We take 13 crystals with the cubic Laves structure and compare their mean nearest-neighbour distance and density, calculated with PET-OMat-S using UPET. Unlike the other columns, the mean atomic mass is fixed by the formula rather than calculated.

```
crystal  mean nearest-neighbour distance (Å)  density (g/cm³)  mean atomic mass (u)
CsBi2                                   3.68             7.69                 183.6
RbBi2                                   3.63             7.33                 167.8
KBi2                                    3.59             6.87                 152.4
NaBi2                                   3.52             7.04                 147.0
GdMg2                                   3.22             4.27                  68.6
ZrCd2                                   3.01             8.07                 105.3
ZrTa2                                   2.94            12.35                 151.0
GdRu2                                   2.83            11.00                 119.8
LuRh2                                   2.79            12.18                 126.9
LiPt2                                   2.78            12.84                 132.4
GdFe2                                   2.71             9.36                  89.6
TaZn2                                   2.66            11.52                 103.9
TiCo2                                   2.49             7.50                  55.2
```

Looking at mean nearest-neighbour distance, the range runs from 2.49 Å for TiCo2 up to 3.68 Å for CsBi2. A higher mean atomic mass usually comes with a larger mean nearest-neighbour distance here, with some exceptions. Compare LiPt2 and GdMg2. The mean atomic mass of LiPt2 is higher (132.4 u against 68.6 u), but its mean nearest-neighbour distance is smaller (2.78 Å against 3.22 Å). Moving down the group, the mean nearest-neighbour distance climbs step by step: NaBi2 3.52 Å, KBi2 3.59 Å, RbBi2 3.63 Å, CsBi2 3.68 Å.